## Calculated change in volume per atom and distance to the site's neighbours of titanium-doped crystals

The 8 titanium-doped crystals in the table were treated with r2SCAN+D3(BJ) in the unnamed plane-wave code, and their change in volume per atom and distance to the site's neighbours are given as calculated.

```
crystal       crystal structure                      defect  change in volume (%)  mean distance to neighbours (Å)
ZnTe                zinc blende  Ti-doped, cell of 32 atoms                  1.15                            2.744
YCuO2                      R-3m  Ti-doped, cell of 28 atoms                 −3.71                            2.084
Y3Al2GaIn2N8                 Cm  Ti-doped, cell of 32 atoms                 −3.24                            2.174
ZrSnS4                    P-3m1  Ti-doped, cell of 24 atoms                 −1.89                            2.460
Nb6AsP5                      C2  Ti-doped, cell of 60 atoms                 −0.13                            2.515
Cu2ZnSnS4                   I-4  Ti-doped, cell of 40 atoms                  0.97                            2.310
Al6SbAs5                   P3m1  Ti-doped, cell of 48 atoms                  0.45                            2.509
HfSe2                 CdI2 type  Ti-doped, cell of 27 atoms                 −1.34                            2.586
```

Ordered by distance to the site's neighbours, the crystals fall roughly into the same order of change in volume per atom. Compared with Ti-doped Cu2ZnSnS4, Ti-doped HfSe2 has a larger distance to the site's neighbours (2.586 Å against 2.310 Å) but a smaller change in volume per atom (−1.34 % against 0.97 %), contrary to the trend. Ti-doped ZnTe has the largest distance to the site's neighbours in the table, at 2.744 Å, and Ti-doped YCuO2 the smallest, at 2.084 Å.